# Results for films that contain titanium: surface energy and mean nearest-neighbour distance

UPET was used to calculate surface energy and mean nearest-neighbour distance at the PET-OMat-S level for 14 films that contain titanium, and the table reports the values obtained.

| crystal | crystal structure | film | surface energy (J/m²) | mean nearest-neighbour distance (Å) |
|---|---|---|---|---|
| TiWO5(100) | Pmn2_1 | 9.5 Å | 0.71 | 1.835 |
| ZrHfTi2O8(100) | I-4m2 | 3.4 Å | 0.78 | 1.873 |
| TiSi(010) | Cmmm | 10.5 Å | 1.03 | 2.639 |
| TiCu2Mo(010) | Pmn2_1 | 9.6 Å | 1.28 | 2.505 |
| TiAl6Ni(010) | C2/m | 5.9 Å | 1.28 | 2.591 |
| HfTiCN(110) | P4/mmm | 11.1 Å | 1.31 | 2.156 |
| TiGe2(001) | Fddd | 6.6 Å | 1.35 | 2.639 |
| TiCu2AgW(110) | I4mm | 7.7 Å | 1.61 | 2.614 |
| HfTiSi4(001) | P2/c | 12.1 Å | 1.62 | 2.541 |
| TiTaSi2(11-20) | R-3m | 7.2 Å | 1.76 | 2.510 |
| Ti4CrFe2Ni(11-20) | R3m | 4.2 Å | 2.01 | 2.394 |
| TiFe2Mo(110) | P4/mmm | 8.3 Å | 2.35 | 2.489 |
| Ti2CrN3(001) | Immm | 8.8 Å | 2.36 | 2.032 |
| TiMo2(010) | P2_1/m | 6.6 Å | 2.40 | 2.632 |

The largest value of surface energy is found for TiMo2(010), the smallest for TiWO5(100). The two values are 2.40 J/m² and 0.71 J/m². From these data, no systematic connection between surface energy and mean nearest-neighbour distance can be stated. The surface energy is almost equal for Ti2CrN3(001) (2.36 J/m²) and TiMo2(010) (2.40 J/m²). The mean nearest-neighbour distance, however, differs clearly: 2.032 Å against 2.632 Å. Averaged over the 3 crystals that contain molybdenum, the surface energy is 2.01 J/m². Averaged over the rest, it is 1.44 J/m².